Calculated density of states near the Fermi level and work function in films with (100) faces that contain gallium

Here 6 films with (100) faces that contain gallium are listed with density of states near the Fermi level and work function. These values were calculated in Quantum ESPRESSO with PBE.

| crystal | crystal structure | film | DOS within 0.2 eV of the Fermi level (states/eV per atom) | work function (eV) |
|---|---|---|---|---|
| CaGa3Si(100) | I4mm | 9.0 Å | 0.281 | 3.90 |
| YGa2Pt2(100) | I4/mmm | 6.2 Å | 0.798 | 4.15 |
| ZrGa3(100) | I4/mmm | 7.8 Å | 0.682 | 4.16 |
| Ga2GeSn(100) | – | 11 Å, Ge at the surface | 0.489 | 4.19 |
| Ta2Al3Ga3(100) | – | 8 Å, Ga at the surface | 0.579 | 4.40 |
| LiGaNi2P2(100) | – | 8 Å, Ga at the surface | 0.610 | 4.75 |

The work function ranges from 3.90 eV for CaGa3Si(100) to 4.75 eV for LiGaNi2P2(100). Across this table, knowing the work function of a crystal says little about its density of states near the Fermi level.